# Calculated elastic constant C12, lattice parameter c and volume per atom for crystals of space group I-42d that contain selenium

Listed here are the elastic constant C12, lattice parameter c and volume per atom of 6 crystals of space group I-42d that contain selenium. All values were obtained from r2SCAN calculations run in GPAW 26.7.0.

```
crystal  C12 (GPa)  c (Å)  volume per atom (Å³)
ZnCdSe2      50.26  11.65                  25.5
Ga2GeSe      47.65  11.59                  23.8
Ga2SiSe      51.07  11.51                  23.3
GaAgSe2      51.05  11.01                  24.9
NaAlSe2      25.03   9.58                  26.2
NaGaSe2      25.55   9.57                  26.5
```

In terms of elastic constant C12, Ga2SiSe comes out on top with 51.07 GPa, and NaAlSe2 at the bottom with 25.03 GPa. Where a crystal has a larger volume per atom than another, its elastic constant C12 is in most cases lower. An exception is found for ZnCdSe2 and Ga2GeSe: ZnCdSe2 has the larger volume per atom of the two (25.5 Å³ against 23.8 Å³), yet its elastic constant C12 is higher (50.26 GPa against 47.65 GPa).